Using VASP 6.6.1, we computed the distance to the site's neighbours and change in volume per atom of 16 point defects in crystals that contain germanium at the LDA level. The results are listed in the table.

```
crystal    crystal structure                                              defect  mean distance to neighbours (Å)  change in volume (%)
GeN2                    Pa-3                          Se-doped, cell of 24 atoms                           1.7784                  10.4
TaSi3Ge4               P-43m                                            16.7% Al                           2.4674                   0.7
SiGeSn2                 Pmm2     25% As, +0.5% biaxial strain in the (001) plane                           2.5880                  -3.1
MoSiGe                Pmn2_1                                             12.5% W                           2.6166                   0.1
SiGeN2O                   Cc                                              25% Al                           1.8152                   1.7
Si2Ge                   P3m1                          Bi-doped, cell of 36 atoms                           2.6326                   1.7
Ge2SeS                   R3m                                            12.5% Cu                           2.7456                  -2.1
Ge                  P6_3/mmc  6.25% Al, +2.4% biaxial strain in the (0001) plane                           2.4792                   0.2
SiGe2Sn                 P3m1                          Sc-doped, cell of 36 atoms                           2.5861                   0.1
SiGe7                   P3m1                          As-doped, cell of 32 atoms                           2.5085                   1.1
Si3Ge4Sn                 R3m                                            6.25% As                           2.5246                   0.3
ZnCu2GeS4              I-42m                                            12.5% Cl                           2.4637                   3.1
BaMnGe                P4/nmm                                            12.5% Ca                           2.9774                  -3.9
GeC7                   P-43m                          Ca-doped, cell of 64 atoms                           2.0171                   1.1
Ti4Co7Ge6              Im-3m                                            7.14% Ru                           2.4146                   1.3
Si5Ge7                    Cm                                            6.67% In                           2.5292                   1.4
```

The distance to the site's neighbours ranges from 1.7784 Å for Se-doped GeN2 to 2.9774 Å for BaMnGe with 12.5% Ca. The distance to the site's neighbours and the change in volume per atom are inversely correlated: where the distance to the site's neighbours is larger, the change in volume per atom is usually smaller. For Bi-doped Si2Ge and Ge with 6.25% Al the trend is reversed: Bi-doped Si2Ge has the larger distance to the site's neighbours of the two (2.6326 Å against 2.4792 Å), while its change in volume per atom is larger (1.7 % against 0.2 %).